# Calculated entropy at 298 K and elastic constant C11 of crystals of two elements

In this example we computed the entropy at 298 K and elastic constant C11 of 16 crystals of two elements. Every calculation used PBEsol and was run in VASP.

| crystal | entropy at 298 K (J/(K·mol of atoms)) | C11 (GPa) |
|---|---|---|
| Mo3Ge (Pm-3n) | 28 | 471.7 |
| NiRu (P4/mmm) | 30 | 438.2 |
| MoSi2 (P6_222) | 20 | 435.5 |
| Ta3Ga2 (P4/mbm) | 33 | 352.0 |
| RuSi (P2_13) | 22 | 329.8 |
| AlRu (P2_13) | 26 | 295.3 |
| CaPt5 (P6/mmm) | 41 | 284.8 |
| Ti3Sb (Pm-3n) | 33 | 223.1 |
| RhTe (NiAs type) | 40 | 195.9 |
| LuPd (CsCl type) | 47 | 162.1 |
| HgF2 (fluorite) | 34 | 152.5 |
| CaCu5 (P6/mmm) | 34 | 150.8 |
| Si7Sn (P-43m) | 23 | 136.7 |
| SnTe (R3m) | 50 | 86.7 |
| HgS (P6_3mc) | 44 | 82.8 |
| La2Bi (I4/mmm) | 51 | 81.9 |

The highest entropy at 298 K in the table belonged to La2Bi, with 51 J/(K·mol of atoms), and the lowest to MoSi2, with 20 J/(K·mol of atoms). As a rule, a higher elastic constant C11 went along with a lower entropy at 298 K in this table. The rule was a tendency, and it had exceptions.

The trend breaks for CaPt5 and Si7Sn. Although the elastic constant C11 of CaPt5 is higher (284.8 GPa, compared with 136.7 GPa for Si7Sn), the entropy at 298 K of CaPt5 is higher (41 J/(K·mol of atoms), compared with 23 J/(K·mol of atoms)). Averaged over the 3 crystals that contain silicon, the entropy at 298 K was 22 J/(K·mol of atoms). Averaged over the others, it was 38 J/(K·mol of atoms).